Using the unnamed code with r2SCAN, the longitudinal speed of sound and bulk modulus were calculated for 17 crystals that contain titanium, and the table below presents them side by side. The column for mean atomic mass stands apart from the rest, because it is determined by the formula rather than obtained from the calculations.

```
crystal               structure  longitudinal speed of sound (km/s)  bulk modulus (GPa)  mean atomic mass (u)
Ti4CN3                   P4/mmm                                10.3              288.40                 30.69
TiNiO3                      R-3                                 8.0              203.30                 30.91
TiSnP2N6                   Imm2                                 7.8              177.98                 31.26
TiGeO3         cubic perovskite                                 8.1              198.41                 33.70
TiNb2SiC4                  P3m1                                 7.4              193.18                 38.73
ZrTiC2                 I4_1/amd                                 9.0              239.53                 40.78
TiMoC2                   P4/mmm                                 9.4              311.41                 41.96
Ti6AlSnC2                 Fm-3m                                 7.2              161.21                 45.69
TiAlCu                     P3m1                                 5.9              115.09                 46.13
Ti6AlNi                    Pm-3                                 5.9              125.76                 46.61
Ti2V2Si4As3P               I4mm                                 7.5              148.12                 47.14
HfTiB2                   P4/mmm                                 6.0              172.62                 61.99
Zr3TiNi4Ge4               P-43m                                 6.1              151.04                 70.57
TiAlCuW                   F-43m                                 5.0              162.48                 80.56
Sr2TiTaNi2As4              C222                                 4.1               74.34                 82.11
TiNbMo2                 Heusler                                 5.4              201.15                 83.17
TiTaCu2                    Pmmm                                 4.8              163.45                 88.98
```

On the whole, the bulk modulus and the longitudinal speed of sound rise together: where the bulk modulus is higher, the longitudinal speed of sound is mostly higher too, with some exceptions. TiNbMo2 and Ti2V2Si4As3P run against this tendency. TiNbMo2 has the higher bulk modulus (201.15 GPa against 148.12 GPa), while its longitudinal speed of sound of 5.4 km/s is lower than the 7.5 km/s of Ti2V2Si4As3P. The 5 crystals that contain carbon have a mean bulk modulus of 238.75 GPa, compared with 157.81 GPa for the remaining ones. The bulk modulus ranges from 74.34 GPa for Sr2TiTaNi2As4 up to 311.41 GPa for TiMoC2, so these two crystals mark the lowest and the highest bulk modulus in the table. TiNiO3 and TiNbMo2 have nearly the same bulk modulus, 203.30 GPa and 201.15 GPa, yet their longitudinal speed of sound differs clearly, at 8.0 km/s and 5.4 km/s respectively.